Calculations with EAM in LAMMPS 22 Jul 2025 give the Young's modulus, elastic constant C12 and maximum zone-centre phonon frequency without LO shift of 15 crystals of space group P4/mmm, collected in the table.

```
crystal    Young's modulus (GPa)  C12 (GPa)  max. phonon at Γ, no LO shift (cm⁻¹)
CuAgPt2                   180.58        186                                   216
FePt                      160.24        141                                   232
Fe3Pd4Pt                  165.52        106                                   240
TiTa4Mo5                  227.76        164                                   243
FeCo6Pt7                  178.71        163                                   244
FeCoPd2                   159.88        160                                   252
FeCu                       93.25         45                                   267
Fe8Co7Pd                  171.43        169                                   287
Fe8Co7Pt                  192.02        182                                   289
TaCo6Mo                   149.73        171                                   290
Fe4Ni3Pt                  130.86        148                                   295
Fe6Ni5Pt                  122.35         63                                   298
Co5Ni2Pt3                 165.01        133                                   299
Fe5Ni2Pt3                 129.31        129                                   302
Co2Ni5Pt                  189.99        166                                   306
```

A higher Young's modulus mostly goes with a higher elastic constant C12. Compared with TaCo6Mo, Fe3Pd4Pt has a higher Young's modulus, 165.52 GPa against 149.73 GPa, and nevertheless a lower elastic constant C12, 106 GPa against 171 GPa. CuAgPt2 has the highest elastic constant C12 in the table at 186 GPa, while FeCu has the lowest at 45 GPa. The mean elastic constant C12 is 163 GPa among the 7 crystals that contain cobalt and 123 GPa among the others.